# Table of minimum direct gap, density and volume per atom for crystals that contain scandium

In the table, 17 crystals that contain scandium are given with their minimum direct gap, density and volume per atom, which were obtained from PBE calculations in VASP 6.6.1.

| crystal | minimum direct gap (eV) | density (g/cm³) | volume per atom (Å³) |
|---|---|---|---|
| CsKScAgCl6 (F-43m) | 3.3 | 3.080 | 28.976 |
| Sc2CdO4 (I-4) | 2.9 | 3.621 | 17.448 |
| Na2ScTe2F (Cmmm) | 0.7 | 3.884 | 26.015 |
| Sc2O3 (Pbcn) | 3.6 | 3.957 | 11.573 |
| Sc2TiGeO7 (Cmc2_1) | 3.2 | 4.327 | 11.247 |
| Sc4Al2GaN7 (I4mm) | 0.3 | 4.513 | 10.553 |
| YScO3 (R32) | 4.4 | 4.533 | 13.325 |
| Sc2AlGa2N5 (I4mm) | 0.4 | 5.246 | 10.332 |
| ScTaAl2O7 (Cmmm) | 2.1 | 5.369 | 11.019 |
| ScNbSn2O6 (Amm2) | 2.5 | 5.427 | 14.419 |
| Sc2GaInCd2O8 (C2/m) | 1.9 | 5.577 | 13.341 |
| LuYSc2O6 (R32) | 3.5 | 5.896 | 12.666 |
| LaSc2BiO6 (I-42m) | 2.2 | 6.614 | 13.402 |
| ScAlBi2O6 (P-6m2) | 1.6 | 6.894 | 14.111 |
| LuScAlN3 (I4mm) | 0.5 | 6.988 | 11.442 |
| YScTa2O8 (I-4) | 4.0 | 7.238 | 11.925 |
| ScBiO3 (P3m1) | 1.3 | 7.271 | 13.790 |

Between minimum direct gap and volume per atom, no clear connection can be made out for these crystals. For YScO3, a minimum direct gap of 4.4 eV is calculated, which is the largest in the table. The smallest minimum direct gap is that of Sc4Al2GaN7, 0.3 eV.